**Band gaps of crystals that contain lutetium**

This table lists the band gaps of 17 crystals that contain lutetium. The values were calculated with rSCAN in VASP 6.6.1. Before these calculations, all structures were relaxed with r2SCAN. The mean atomic mass follows from the formula alone. No calculation was needed for it.

| crystal | structure | band gap (eV) | mean atomic mass (u) |
|---|---|---|---|
| LuYSi2O7 | C2 | 5.336 | 39.3 |
| LuZrNO2 | Pmma | 1.429 | 62.4 |
| LaLuBiSb | R3m | 0.000 | 161.2 |
| LaLuAl2O6 | R32 | 5.379 | 46.4 |
| Lu2MgO4 | I4/mmm | 3.898 | 62.6 |
| LuTa2InO8 | P2 | 4.185 | 65.0 |
| LaLuBiAs | R3m | 0.000 | 149.4 |
| LuNb2AlO8 | Cm | 3.539 | 43.0 |
| LuAlO3 | Cm | 2.857 | 50.0 |
| LuScSi2O7 | C2 | 5.268 | 35.3 |
| LaLuO3 | P3m1 | 4.513 | 72.4 |
| LuScTa2O8 | C2 | 4.282 | 59.2 |
| LuYSc2Ta4O16 | C2 | 4.289 | 55.6 |
| LuRu3B2 | P6/mmm | 0.000 | 83.3 |
| LuTaO4 | C2/m | 4.267 | 70.0 |
| LaLuBiP | R3m | 0.000 | 138.5 |
| LuVS4 | I4_1/amd | 0.781 | 59.0 |

The columns for band gap and mean atomic mass show a trend. The mean atomic mass mostly decreases as the band gap increases. One exception can be seen when LaLuO3 is compared with LuAlO3. LaLuO3 has the larger band gap, 4.513 eV against 2.857 eV. But its mean atomic mass is higher, 72.4 u against 50.0 u. Another case is LuTaO4 compared with LuVS4. Here LuTaO4 has 4.267 eV for the band gap and LuVS4 has 0.781 eV. For the mean atomic mass, the value of LuTaO4 is 70.0 u and that of LuVS4 is 59.0 u. This means that LuTaO4 has the larger band gap but a higher mean atomic mass. A mean band gap of 4.104 eV is found for the 12 crystals that contain oxygen. The remaining crystals give a mean of 0.156 eV.